This entry collects maximum atomic spin moment and formation energy of 9 crystals that contain cobalt. We calculated everything with PBE, using VASP. For the mean atomic mass, the formula is all we need, so it isn't a result of the calculations.

| crystal | max. spin moment of an atom (μB) | formation energy (eV/atom) | mean atomic mass (u) |
|---|---|---|---|
| Zr5CoSb3 (P6_3/mcm) | 0.00 | -0.68 | 97.8 |
| HfTaAl4Co6 (Pmm2) | 0.59 | -0.49 | 68.4 |
| Zr5Ga3Co (P6_3/mcm) | 0.00 | -0.47 | 80.5 |
| LaCo3As3 (P6_3/mmc) | 0.00 | -0.39 | 77.2 |
| La2Co2Sn (Cmce) | 0.00 | -0.28 | 102.9 |
| MnCoNi6 (P4/mmm) | 3.37 | -0.05 | 58.3 |
| FeCoPd2 (I-4m2) | 3.00 | 0.01 | 81.9 |
| FeCoNiPt (R3m) | 2.74 | 0.01 | 92.1 |
| Co9Cu (Amm2) | 1.63 | 0.04 | 59.4 |

Formation energy and maximum atomic spin moment tend to go up together here: where the formation energy is higher, the maximum atomic spin moment is mostly larger as well. Co9Cu and MnCoNi6 don't fit this. The formation energy of Co9Cu is higher (0.04 eV/atom vs. -0.05 eV/atom), but its maximum atomic spin moment of 1.63 μB is smaller than the 3.37 μB of MnCoNi6. La2Co2Sn also goes against the trend when compared with HfTaAl4Co6. It has the higher formation energy, -0.28 eV/atom to -0.49 eV/atom, and still its maximum atomic spin moment of 0.00 μB is smaller than the 0.59 μB found for HfTaAl4Co6.